## Survey of change in volume per atom and distance to the site's neighbours across point defects in crystals that contain selenium

Listed below are 11 point defects in crystals that contain selenium together with their change in volume per atom and distance to the site's neighbours, each obtained from an r2SCAN+D3(BJ) calculation in the unnamed plane-wave code.

| crystal | crystal structure | defect | change in volume (%) | mean distance to neighbours (Å) |
|---|---|---|---|---|
| WMoSe2S2 | Pm | N-doped, cell of 24 atoms | −1.1 | 2.00 |
| NbSe2 | P6_3/mmc | S-doped, cell of 24 atoms | −0.7 | 2.45 |
| Cu2ZnSnSe4 | I-4 | Cl-doped, cell of 40 atoms | 0.5 | 2.59 |
| TaWSe2S2 | P3m1 | 12.5% As | −0.2 | 2.60 |
| Hf3Se5S | P3m1 | As-doped, cell of 36 atoms | −0.9 | 2.64 |
| TiSnSe3S | Pm | 12.5% Sc | 0.3 | 2.67 |
| WSe2 | P6_3/mmc | Lu-doped, cell of 24 atoms | 3.5 | 2.67 |
| In2Ag2Se3S | C2 | Cl-doped, cell of 32 atoms | 2.2 | 2.80 |
| ZrSeS | C2/m | Br-doped, cell of 36 atoms | 0.6 | 2.83 |
| TaSe2 | P6_3/mmc | 6.25% Sb | 0.9 | 2.86 |
| ZrSn2SeS5 | P3m1 | Bi-doped, cell of 36 atoms | 1.0 | 3.02 |

As a rule, though not without exceptions, the crystals with a larger change in volume per atom are also those with a larger distance to the site's neighbours. Lu-doped WSe2 and TaSe2 with 6.25% Sb illustrate an exception: the change in volume per atom of Lu-doped WSe2 (3.5 %) is larger than that of TaSe2 with 6.25% Sb (0.9 %), but the distance to the site's neighbours of Lu-doped WSe2 (2.67 Å) is smaller than that of TaSe2 with 6.25% Sb (2.86 Å). If the table is divided according to whether the crystals contain tungsten, the 3 that do have a mean distance to the site's neighbours of 2.42 Å and the rest 2.73 Å.